# Ionisation energy, electron affinity and minimum direct gap for a set of sheets that contain chlorine

The table below lists the calculated ionisation energy, electron affinity and minimum direct gap of 13 sheets that contain chlorine, obtained with HSE06@PBE in GPAW. The crystal structures used here had previously been relaxed with PBE+D3(BJ).

| crystal | form | ionisation energy (eV) | electron affinity (eV) | minimum direct gap (eV) |
|---|---|---|---|---|
| BeCl2 | 3 layers | 8.5 | 1.24 | 7.667 |
| MgCl2 | single layer | 9.2 | 1.78 | 7.432 |
| CaCl2 | parallel, Cl over Ca | 9.0 | 1.77 | 7.290 |
| LuYCl6 | 2 layers | 9.3 | 2.76 | 6.499 |
| MgZnCl4 | 2 layers | 8.9 | 2.97 | 6.065 |
| CaCdCl4 | 2 layers | 9.0 | 3.67 | 5.337 |
| ZnCdCl4 | 2 layers | 8.8 | 3.57 | 5.213 |
| CdCl2 | 5 layers | 8.9 | 4.06 | 4.875 |
| AlAgCl4 | 3 layers | 7.7 | 3.11 | 4.710 |
| LiBiCl4 | single layer | 8.1 | 4.28 | 4.135 |
| ZrCl2 | single layer | 4.1 | 2.58 | 2.220 |
| Re3S4Cl | 2 layers | 7.1 | 5.01 | 2.163 |
| Re3Se4Cl | single layer | 6.7 | 4.88 | 2.104 |

Minimum direct gap and electron affinity tend to move in opposite directions here, a larger minimum direct gap mostly coming with a smaller electron affinity. Against the tendency, CaCdCl4 combines a larger minimum direct gap than ZrCl2 (5.337 eV against 2.220 eV) with an electron affinity that is larger (3.67 eV against 2.58 eV). The minimum direct gap ranges from 2.104 eV for Re3Se4Cl up to 7.667 eV for BeCl2.